### Films that contain germanium: surface energy and mean nearest-neighbour distance

The table below lists the surface energy and mean nearest-neighbour distance of 11 films that contain germanium, all calculated with rigid-ion Morse in LAMMPS.

\begin{tabular}{lrrrr}
\hline
crystal & crystal structure & film & surface energy (J/m²) & mean nearest-neighbour distance (Å) \\
\hline
SiGeO4(010) & P2\_1/c & 6.5 Å & 1.857 & 1.6770 \\
Li4SiGeO6(010) & Cm & 14.2 Å & 0.766 & 1.7380 \\
Si3GeO8(001) & Immm & 9.2 Å & 1.938 & 1.7437 \\
GeSnO4(100) & P-42\_1m & 4.7 Å & 1.909 & 1.7495 \\
MgGeO3(100) & C2/m & 6.2 Å & 0.685 & 1.7937 \\
Ge2SnO6(001) & C2/c & 5.3 Å & 1.715 & 1.7937 \\
GeO2(100) & Pbcn & 8.7 Å & 2.819 & 1.8017 \\
TiGeO4(010) & Cmmm & 6.5 Å & 1.595 & 1.8337 \\
ZnGeO3(11-20) & R3c & 5.0 Å & 1.753 & 1.8343 \\
Mg2Ge3O8(100) & C2/m & 9.7 Å & 0.935 & 1.8609 \\
ZrGeO4(010) & Cmmm & 16.7 Å & 2.160 & 1.9196 \\
\hline
\end{tabular}

The largest mean nearest-neighbour distance in the table belongs to ZrGeO4(010) (1.9196 Å), the smallest to SiGeO4(010) (1.6770 Å). If the crystals are sorted by mean nearest-neighbour distance, their surface energy shows no clear pattern. MgGeO3(100) and GeO2(100) have nearly the same mean nearest-neighbour distance (1.7937 Å and 1.8017 Å), but clearly different values of surface energy, 0.685 J/m² and 2.819 J/m².